# Computed bulk modulus, elastic constant C44 and formation energy for crystals that contain aluminium

All bulk modulus, elastic constant C44 and formation energy values for the 15 crystals that contain aluminium below were calculated in VASP 6.6.1 at the PBEsol level.

```
crystal,structure,bulk modulus (GPa),C44 (GPa),formation energy (eV/atom)
Ga3AlAs4,R3m,70.25,37.2,-0.34
Al3InAs2N2,P-4m2,110.09,44.3,-0.54
Ti3Al2W,P4/mmm,139.36,89.8,-0.31
AlGa3In2N6,P31m,170.96,73.9,-0.54
AlCdS2F,P4/mmm,99.14,26.8,-1.24
CdAl2O4,spinel,187.41,100.2,-2.54
Al2PbTe4,I422,32.42,20.9,-0.37
AlAgHg2Te4,I-42m,45.63,22.4,-0.22
NbAlC2,P4/mmm,258.96,147.8,-0.08
Ta3AlRu2,P4/mmm,203.12,85.3,-0.23
Al2CO,R-3m,194.74,108.2,-1.32
ScAl2InO6,P-3m1,201.63,124.3,-2.88
ScAlB2N4,P-42m,236.19,35.1,-0.93
Al2Ni,antifluorite,120.21,53.5,-0.44
Al2GaAsP2,P3m1,80.85,39.6,-0.46
```

There is a general tendency for the bulk modulus to be higher in crystals whose elastic constant C44 is higher. The tendency does not hold for every pair. Ti3Al2W has the higher elastic constant C44 (89.8 GPa against 35.1 GPa for ScAlB2N4), yet its bulk modulus of 139.36 GPa is lower than that of ScAlB2N4, at 236.19 GPa.